Computed distance to the site's neighbours, gap between filled and empty levels and change in volume per atom of point defects in crystals that contain silicon

For 10 point defects in crystals that contain silicon, the distance to the site's neighbours, gap between filled and empty levels and change in volume per atom given here come from HSE06 calculations run in the unnamed code.

| crystal | crystal structure | defect | mean distance to neighbours (Å) | gap between filled and empty levels (eV) | change in volume (%) |
|---|---|---|---|---|---|
| SrSiO3 | cubic perovskite | S-doped, cell of 40 atoms | 2.27 | 4.011 | 9.10 |
| SiO2 | rutile | 12.5% Se | 1.95 | 4.292 | 5.83 |
| ZnSiP2 | I-42d | 25% Sn | 2.47 | 2.000 | 4.67 |
| ZnAg2SiO4 | Pc | Hg-doped, cell of 32 atoms | 2.21 | 1.891 | 2.61 |
| Zn2Si2As3P | C2 | Te-doped, cell of 32 atoms | 2.63 | 0.000 | 2.48 |
| CaSiO3 | cubic perovskite | H-doped, cell of 40 atoms | 1.84 | 1.175 | 1.33 |
| Sr3SiO | Imma | Sn-doped, cell of 40 atoms | 3.62 | 0.545 | 0.86 |
| ZnCu2SiSe4 | Pmn2_1 | 12.5% Cd | 2.64 | 1.668 | 0.74 |
| CdSiP2 | I-42d | Se-doped, cell of 40 atoms | 2.66 | 1.873 | 0.24 |
| SiSn6O8 | F-43m | Li-doped, cell of 30 atoms | 1.86 | 0.000 | −4.02 |

In general, the gap between filled and empty levels is larger where the change in volume per atom is larger. Te-doped Zn2Si2As3P and Se-doped CdSiP2 go against this tendency: Te-doped Zn2Si2As3P has the larger change in volume per atom (2.48 % against 0.24 %), yet its gap between filled and empty levels is smaller (0.000 eV against 1.873 eV).